# Lattice parameter a, band gap and formation energy of crystals of space group P3m1 that contain antimony

Each of the 9 crystals of space group P3m1 that contain antimony in the table has its lattice parameter a, band gap and formation energy listed, as calculated with SCAN in VASP 6.6.1.

```
crystal      a (Å)  band gap (eV)  formation energy (eV/atom)
GaInSbAs    4.3027          0.000                      −0.233
ScGaSb2     4.4340          0.624                      −0.262
Ga2InSbAs2  4.2047          0.000                      −0.206
Al3SbAs2    4.1272          0.977                      −0.430
Sn2SbI      4.4131          0.000                      −0.110
GaInSb2     4.4540          0.000                      −0.132
GaAlSb2     4.3311          0.251                      −0.168
AlGa2SbAs2  4.1320          0.000                      −0.289
AlGaInSb3   4.4361          0.000                      −0.163
```

There is a tendency for the formation energy to be higher in crystals whose lattice parameter a is larger. ScGaSb2 and Ga2InSbAs2 go against this. The lattice parameter a is 4.4340 Å for ScGaSb2 and 4.2047 Å for Ga2InSbAs2, while the formation energy is −0.262 eV/atom for ScGaSb2 and −0.206 eV/atom for Ga2InSbAs2, so ScGaSb2 has the lower formation energy despite its larger lattice parameter a.

Not all of the crystals listed here are necessarily possible to make, and calculations of this kind cannot tell. Some exist only on paper.